## Densities of states near the Fermi level across crystals that contain tellurium

I ran rSCAN calculations in GPAW 26.7.0 for 11 crystals that contain tellurium, and the table collects their densities of states near the Fermi level. The crystal structures were relaxed with PBEsol before these calculations. The mean atomic mass is not a calculated result. It follows from the formula.

| crystal | mean atomic mass (u) | DOS within 0.2 eV of the Fermi level (states/eV per atom) |
|---|---|---|
| MgSnTeC (R3m) | 71 | 0.08 |
| Cd2TeSe (P-6m2) | 108 | 0.10 |
| In2TeO2 (I4/mmm) | 78 | 0.18 |
| ZnSnTe2 (R-3m) | 110 | 0.29 |
| Zn3Te2Se (P-3m1) | 88 | 0.32 |
| AlCuTe2 (R-3m) | 86 | 0.40 |
| GeTeSe4 (Cmmm) | 86 | 0.54 |
| Ni2TeSe (P-6m2) | 81 | 0.58 |
| Zr6FeTe2 (P-62m) | 95 | 0.74 |
| Zr6TiTe2 (P-62m) | 94 | 0.78 |
| Fe2TeSe (P-6m2) | 80 | 0.82 |

Of all entries, Fe2TeSe has the highest density of states near the Fermi level, at 0.82 states/eV per atom, and MgSnTeC has the lowest, at 0.08 states/eV per atom. Knowing the density of states near the Fermi level of a crystal here tells you little about its mean atomic mass.